### Films that contain tin: minimum direct gap and ionisation energy

Calculations with RPBE in VASP gave the minimum direct gap and ionisation energy of 7 films that contain tin, which are listed here. Prior to these calculations, the structures were relaxed with PBE.

| crystal | crystal structure | film | minimum direct gap (eV) | ionisation energy (eV) |
|---|---|---|---|---|
| GeSn2C(11-20) | R3m | 7.9 Å | 0.4 | 4.112 |
| SnO2(100) | P4_2/nmc | 14.4 Å | 0.6 | 6.492 |
| Si3GeSn2(100) | Imm2 | 8.3 Å, H-capped | 0.8 | 4.431 |
| Ge3Sn(11-20) | R3m | 6.4 Å, H-capped | 1.2 | 4.600 |
| Tl2SnCl6(111) | Fm-3m | 17.8 Å | 2.7 | 7.268 |
| SnF2(001) | P4_12_12 | 6.4 Å | 3.2 | 5.480 |
| Rb2SnF6(10-10) | P-3m1 | 10.7 Å | 5.5 | 7.278 |

- The highest ionisation energy in the table belongs to Rb2SnF6(10-10), at 7.278 eV. The lowest ionisation energy belongs to GeSn2C(11-20), at 4.112 eV.
- Where the ionisation energy is higher, the minimum direct gap is usually larger as well.
- The tendency does not hold for SnO2(100) and Ge3Sn(11-20). The ionisation energy of SnO2(100) is higher, 6.492 eV against 4.600 eV, but its minimum direct gap, 0.6 eV, is smaller than that of Ge3Sn(11-20), 1.2 eV.
- Tl2SnCl6(111) and Rb2SnF6(10-10) match closely in ionisation energy (7.268 eV, 7.278 eV) but not in minimum direct gap (2.7 eV, 5.5 eV).